Below are 8 films that contain cadmium. For each, the electron affinity and band gap are given. The values come from PBE+D3 calculations in GPAW. The crystal structures were relaxed beforehand with a different method, PBE.

```
crystal           crystal structure    film  electron affinity (eV)  band gap (eV)
CaCdF4(100)                    Pmmn   7.8 Å                    3.26           3.79
CdHgTeSe(11-20)                 R3m   4.6 Å                    3.54           1.76
CdSnO3(100)                    C2/m  17.4 Å                    6.08           0.77
MgZnCdTe3(11-20)               P3m1   6.8 Å                    3.59           1.82
CdTe(10-10)                wurtzite  16.2 Å                    4.18           1.11
ZnCdTe2(11-20)                 P3m1   4.5 Å                    2.94           2.61
CdS(10-10)                 wurtzite  10.9 Å                    4.53           1.43
Cd2TeSe(11-20)                 P3m1   6.8 Å                    3.98           1.64
```

In most cases a larger electron affinity goes with a smaller band gap. This is a tendency, not a law. Not every pair fits. For CaCdF4(100) the electron affinity is 3.26 eV and the band gap is 3.79 eV. For ZnCdTe2(11-20) they are 2.94 eV and 2.61 eV. The band gap of CaCdF4(100) is larger, although its electron affinity is larger.